**Table of lattice parameter b, density and lattice parameter a for crystals of space group P2**

The values of lattice parameter b, density and lattice parameter a shown here for 8 crystals of space group P2 come from rigid-ion Morse calculations carried out in LAMMPS.

| crystal | b (Å) | density (g/cm³) | a (Å) |
|---|---|---|---|
| TiGe3O8 | 5.3853 | 5.67 | 4.45 |
| SiGe2SnO8 | 5.4827 | 5.92 | 4.52 |
| Ti3GeO8 | 5.4787 | 4.70 | 4.53 |
| ZrSn3O8 | 5.7432 | 6.61 | 4.80 |
| SiGeSnO6 | 6.1311 | 3.23 | 5.30 |
| ZrSiGeO6 | 6.2364 | 2.80 | 5.30 |
| Li2ZnSiGeO6 | 5.9870 | 3.04 | 5.39 |
| Li2ZnGe2O6 | 6.0732 | 3.32 | 5.57 |

In this set, ZrSiGeO6 has the lowest density, at 2.80 g/cm³, and ZrSn3O8 the highest density, at 6.61 g/cm³. On the whole, crystals with a higher density have a smaller lattice parameter b, though the trend is not strict.

This does not hold for ZrSn3O8 and TiGe3O8. The density of ZrSn3O8 is higher (6.61 g/cm³ against 5.67 g/cm³), but its lattice parameter b of 5.7432 Å is larger than the 5.3853 Å of TiGe3O8. The 3 crystals that contain tin have a mean density of 5.25 g/cm³, compared with 3.91 g/cm³ for the rest.